# Worked example: mean nearest-neighbour distance and density of crystals of three elements

Using UPET with PET-MAD-S 1.6+D3(BJ), mean nearest-neighbour distance and density were computed for 8 crystals of three elements, and these values make up the table below.

```
crystal           mean nearest-neighbour distance (Å)  density (g/cm³)
Si3Ge3N8 (P-6)                                  1.757             4.39
Hf3Si3N8 (C2)                                   1.792             7.54
SrHfO3 (R3m)                                    2.196             7.53
W4SeS7 (Pm)                                     2.415             7.85
Ga3Te2S (C2/m)                                  2.465             4.86
Na3LiCl4 (Pm-3m)                                2.727             2.23
AsTeI (P3m1)                                    2.877             5.70
Ba2ZnSb2 (Ibam)                                 2.996             5.53
```

No clear connection between density and mean nearest-neighbour distance can be read from these values. At the top of the range stands W4SeS7, with a density of 7.85 g/cm³. At the bottom stands Na3LiCl4, with 2.23 g/cm³.